For 16 point defects in crystals that contain selenium, the following table gives the maximum gap near the Fermi level and distance to the site's neighbours as calculated with r2SCAN+rVV10 in the unnamed code.

```
crystal     crystal structure                             defect  max. gap near the Fermi level (eV)  mean distance to neighbours (Å)
Pb3SeS2                I4/mmm         Bi-doped, cell of 30 atoms                                0.29                             3.11
MgCdSe2                  P3m1          I-doped, cell of 36 atoms                                1.89                             2.99
BiSbTe2Se                  P1         Sn-doped, cell of 30 atoms                                0.36                             2.99
Sn4Se7S                     –  Sb-doped, sheet, cell of 36 atoms                                0.42                             2.92
SrAgBiSe3              P2_1/m         Sb-doped, cell of 24 atoms                                1.12                             2.90
GaIn3Se3S                   –                    8.33% Pb, sheet                                1.35                             2.85
SnSe2               CdI2 type         Cd-doped, cell of 27 atoms                                0.62                             2.77
InSe                      R3m         Lu-doped, cell of 28 atoms                                0.95                             2.75
HfSe2               CdI2 type                           11.1% In                                0.80                             2.75
Cu2ZnSnSe4              I-42m         Mg-doped, cell of 32 atoms                                0.27                             2.55
W2Se3S                     Cm                           8.33% Nb                                1.02                             2.55
CuBSe2                  I-42d         Ag-doped, cell of 40 atoms                                1.68                             2.53
Ge2SeS                     Pm                             25% As                                0.75                             2.49
GeSe                     Pnma                           6.25% Pt                                0.80                             2.43
WSe2                 P6_3/mmc         Si-doped, cell of 24 atoms                                0.29                             2.40
Bi2SeO2                I4/mmm         Fe-doped, cell of 25 atoms                                0.47                             1.98
```

Comparing the distance to the site's neighbours with the maximum gap near the Fermi level, we see no consistent pattern in this table. Although Ag-doped CuBSe2 and Ge2SeS with 25% As share almost the same distance to the site's neighbours (2.53 Å and 2.49 Å), their maximum gap near the Fermi level is clearly different, 1.68 eV and 0.75 eV.